### Calculated substitution energy, change in volume per atom and density of states near the Fermi level of point defects in crystals that contain nitrogen

Calculations with PBEsol in VASP 6.6.1 gave the substitution energy, change in volume per atom and density of states near the Fermi level listed here for 9 point defects in crystals that contain nitrogen.

| crystal | crystal structure | defect | substitution energy (eV) | change in volume (%) | DOS within 0.4 eV of the Fermi level (states/eV per atom) |
|---|---|---|---|---|---|
| Hf3NbN4 | Pm-3m | S-doped, cell of 32 atoms | 3.47 | 2.97 | 0.383 |
| ZrHfN2 | P-3m1 | Bi-doped, cell of 32 atoms | 7.06 | 2.52 | 0.258 |
| Ti2CrN3 | P-3m1 | Mo-doped, cell of 24 atoms | 3.04 | 0.97 | 0.454 |
| MgGePb2N4 | I-4 | Ag-doped, cell of 32 atoms | 3.48 | 0.84 | 0.269 |
| NbMo2CN2 | P-6m2 | O-doped, cell of 24 atoms | -0.21 | 0.33 | 0.407 |
| HfN | zinc blende | C-doped, cell of 32 atoms | 2.11 | 0.31 | 0.329 |
| Zr3Hf2NbN6 | P2/m | O-doped, cell of 24 atoms | -1.31 | 0.09 | 0.327 |
| WN | WC type | Mo-doped, cell of 36 atoms | -0.62 | -0.07 | 0.507 |
| ZrHfTi2N4 | I4/mmm | Mo-doped, cell of 32 atoms | 2.95 | -1.01 | 0.402 |

Across the table, the change in volume per atom tends to be larger in crystals whose substitution energy is higher. Compare Mo-doped ZrHfTi2N4 and O-doped NbMo2CN2: the substitution energy is 2.95 eV for Mo-doped ZrHfTi2N4 and -0.21 eV for O-doped NbMo2CN2, while the change in volume per atom is -1.01 % and 0.33 %. So the crystal with the higher substitution energy here has the smaller change in volume per atom. At 2.97 %, the change in volume per atom of S-doped Hf3NbN4 is the largest in the table. The smallest is that of Mo-doped ZrHfTi2N4, at -1.01 %. The energies listed are for neutral defects. The pure elements serve as the source and sink of exchanged atoms.